Calculations with PBEsol in VASP 6.6.1 have now been completed for 13 crystals of space group Pm, and the table presents the resulting formation energies. The column for mean atomic mass requires no calculation, since it is determined by the formula.

```
crystal        mean atomic mass (u)  formation energy (eV/atom)
Ge5C3                         49.90                        0.56
Si8GeC7                       23.84                       -0.03
Co2Ag2Si3Ge                   61.31                       -0.17
Al2Ga5InSb2P6                 59.17                       -0.27
PdPt3TeS3                    114.43                       -0.32
Ni3PdSn4                      94.67                       -0.33
Zn4Cd4Te5Se3                  99.13                       -0.45
Cd4TeSe2S                     95.91                       -0.51
Pd5Pt3Si4Ge4                  95.01                       -0.60
Pt2SiGe                      122.72                       -0.62
YAl4Ga4InN10                  36.53                       -0.71
ScAlGa2N4                     33.43                       -1.07
HfZnAl2N4                     44.23                       -1.20
```

The highest formation energy in the table belongs to Ge5C3 (0.56 eV/atom), the lowest to HfZnAl2N4 (-1.20 eV/atom). Within this set of crystals, the mean atomic mass gives no reliable indication of the formation energy. The 3 crystals that contain nitrogen have a mean formation energy of -0.99 eV/atom, compared with -0.27 eV/atom for the others.